The table lists the Fermi velocity, elastic constant C11, elastic constant C44 and volume per atom of 9 crystals with the antifluorite structure, calculated with PBEsol in the unnamed code.

```
crystal  mean Fermi velocity (×10⁵ m/s)  C11 (GPa)  C44 (GPa)  volume per atom (Å³)
Ir2Sb                             9.923      322.7       63.7                  18.0
In2Ir                             8.246      165.7       35.9                  21.1
In2Rh                             8.492      150.0       31.7                  20.7
Ga2Au                            11.171      102.0       26.0                  18.8
In2Au                            11.398       95.5       25.0                  23.2
Zn2Ge                            10.316       85.1       20.0                  17.5
Cd2Ge                             9.500       69.0       12.4                  22.6
In2Cd                            13.149       50.0        6.6                  26.4
Ag2Au                            10.842       91.0        0.1                  20.3
```

A higher elastic constant C11 tends to go with a higher elastic constant C44, although not in every case. One departure from the trend concerns Ag2Au and Cd2Ge. The elastic constant C11 is 91.0 GPa for Ag2Au and 69.0 GPa for Cd2Ge, while the elastic constant C44 is 0.1 GPa and 12.4 GPa respectively, so the elastic constant C44 of Ag2Au is lower. Among the crystals listed, Ir2Sb has the highest elastic constant C44, at 63.7 GPa, and Ag2Au the lowest elastic constant C44, at 0.1 GPa.